What follows is a table of 10 point defects in crystals that contain oxygen with their maximum atomic orbital moment and maximum atomic spin moment. None of the values is measured. All were calculated at the PBEsol+SOC level using VASP. For the structures themselves we relied on a previous relaxation with PBEsol.

| crystal | crystal structure | defect | max. orbital moment of an atom (μB) | max. spin moment of an atom (μB) |
|---|---|---|---|---|
| BaTiO3 | R3m | Gd-doped, cell of 35 atoms | 0.01 | 6.673 |
| MoO3 | P2_1/c | Rh-doped, cell of 32 atoms | 0.02 | 1.073 |
| BaZrO3 | cubic perovskite | 8.33% P | 0.02 | 0.296 |
| Zr2N2O | Immm | 25% V, +3% biaxial strain in the (100) plane | 0.02 | 0.899 |
| Bi2SeO2 | I4/mmm | Gd-doped, cell of 25 atoms | 0.03 | 6.733 |
| La2TaNbO8 | C2 | As-doped, cell of 24 atoms | 0.03 | 0.329 |
| LaAlO3 | R-3c | V-doped, cell of 40 atoms | 0.03 | 1.814 |
| Mg2VO4 | spinel | Cl-doped, cell of 28 atoms | 0.05 | 1.623 |
| Y2O3 | C2/m | Ta-doped, cell of 45 atoms | 0.12 | 0.848 |
| LaNbO4 | I4_1/a | 25% Ce | 0.60 | 0.858 |

Of all the crystals listed, Gd-doped Bi2SeO2 has the largest maximum atomic spin moment (6.733 μB) and BaZrO3 with 8.33% P the smallest (0.296 μB). We see no systematic link between the maximum atomic orbital moment and the maximum atomic spin moment among these crystals.